# Calculated density of states near the Fermi level and Fermi velocity of crystals of the Cu3Au type that contain platinum

The density of states near the Fermi level and Fermi velocity of 14 crystals of the Cu3Au type that contain platinum were calculated with LDA, using FLEUR, and are collected in the table. The crystal structures had previously been relaxed with PBEsol. The mean atomic mass needs no calculation beyond the formula itself.

<table>
<tr><th>crystal</th><th>DOS within 0.2 eV of the Fermi level (states/eV per atom)</th><th>mean Fermi velocity (×10⁵ m/s)</th><th>mean atomic mass (u)</th></tr>
<tr><td>NdPt3</td><td>4.1</td><td>0.68</td><td>182.37</td></tr>
<tr><td>GaPt3</td><td>0.6</td><td>3.57</td><td>163.74</td></tr>
<tr><td>ScPt3</td><td>0.7</td><td>3.94</td><td>157.55</td></tr>
<tr><td>LuPt3</td><td>0.7</td><td>3.96</td><td>190.05</td></tr>
<tr><td>Cu3Pt</td><td>0.5</td><td>5.15</td><td>96.43</td></tr>
<tr><td>Ni3Pt</td><td>1.8</td><td>2.40</td><td>92.79</td></tr>
<tr><td>AlPt3</td><td>0.7</td><td>3.87</td><td>153.06</td></tr>
<tr><td>NbPt3</td><td>1.3</td><td>2.56</td><td>169.54</td></tr>
<tr><td>TaPt3</td><td>1.3</td><td>2.57</td><td>191.55</td></tr>
<tr><td>Al3Pt</td><td>0.4</td><td>6.89</td><td>69.01</td></tr>
<tr><td>PtRu3</td><td>1.0</td><td>6.16</td><td>124.57</td></tr>
<tr><td>VPt3</td><td>1.1</td><td>2.64</td><td>159.05</td></tr>
<tr><td>YPt3</td><td>0.7</td><td>4.16</td><td>168.54</td></tr>
<tr><td>AuPt3</td><td>1.1</td><td>4.03</td><td>195.55</td></tr>
</table>

The highest density of states near the Fermi level belongs to NdPt3 (4.1 states/eV per atom) and the lowest to Al3Pt (0.4 states/eV per atom). There is a general tendency for the density of states near the Fermi level to decrease as the Fermi velocity increases. The tendency does not hold for PtRu3 and GaPt3. Although PtRu3 has the higher Fermi velocity of the two (6.16 ×10⁵ m/s, 3.57 ×10⁵ m/s), its density of states near the Fermi level of 1.0 states/eV per atom is higher than the 0.6 states/eV per atom of GaPt3. Likewise, AuPt3 and AlPt3 do not follow the pattern. AuPt3 has the higher Fermi velocity, 4.03 ×10⁵ m/s against 3.87 ×10⁵ m/s. Its density of states near the Fermi level, however, is higher than the one obtained for AlPt3: 1.1 states/eV per atom compared with 0.7 states/eV per atom.